This table covers distance to the site's neighbours, substitution energy and change in volume per atom for 14 point defects in crystals that contain gallium. The numbers come from calculations. They were run in MACE with MACE-MPA-0.

```
crystal	crystal structure	defect	mean distance to neighbours (Å)	substitution energy (eV)	change in volume (%)
AlGaB2N4	P3m1	Cd-doped, cell of 32 atoms	2.088	3.8	3.5
ScGaCu2O4	P-3m1	Zn-doped, cell of 32 atoms	2.164	1.4	0.9
AlGa2N3	P3m1	S-doped, +4.5% biaxial strain in the (0001) plane, cell of 24 atoms	2.281	0.9	2.5
Ga5As4P	I-4	Be-doped, cell of 30 atoms	2.284	0.3	-1.6
AlGa2As3	Imm2	Si-doped, cell of 30 atoms	2.417	0.8	-1.1
GaSb	zinc blende	S-doped, cell of 32 atoms	2.532	-0.3	-1.6
GaP	zinc blende	Sn-doped, cell of 32 atoms	2.567	1.5	2.4
Ga5BAs6	Pmm2	Se-doped, cell of 24 atoms	2.569	-0.1	0.1
GaIn2P3	P3m1	Sn-doped, cell of 24 atoms	2.571	0.6	-0.1
Ga2AsN	R3m	Sn-doped, cell of 28 atoms	2.641	0.7	7.2
Ga6Sb2AsP3	C2	In-doped, cell of 36 atoms	2.669	0.4	1.4
Ga2TeSe2	I4_1md	Sb-doped, cell of 30 atoms	2.680	1.6	2.0
AlGaIn4P6	Cm	Pb-doped, cell of 48 atoms	2.685	1.3	0.6
Ga2SbAs	P-4m2	In-doped, cell of 32 atoms	2.734	0.2	1.4
```

- There is no clear trend between the substitution energy and the distance to the site's neighbours. High and low values are mixed.
- In-doped Ga2SbAs has the largest distance to the site's neighbours in the table, at 2.734 Å. Cd-doped AlGaB2N4 has the smallest, at 2.088 Å.
- 3 of the crystals contain nitrogen. Their mean distance to the site's neighbours is 2.337 Å. For the others it is 2.534 Å.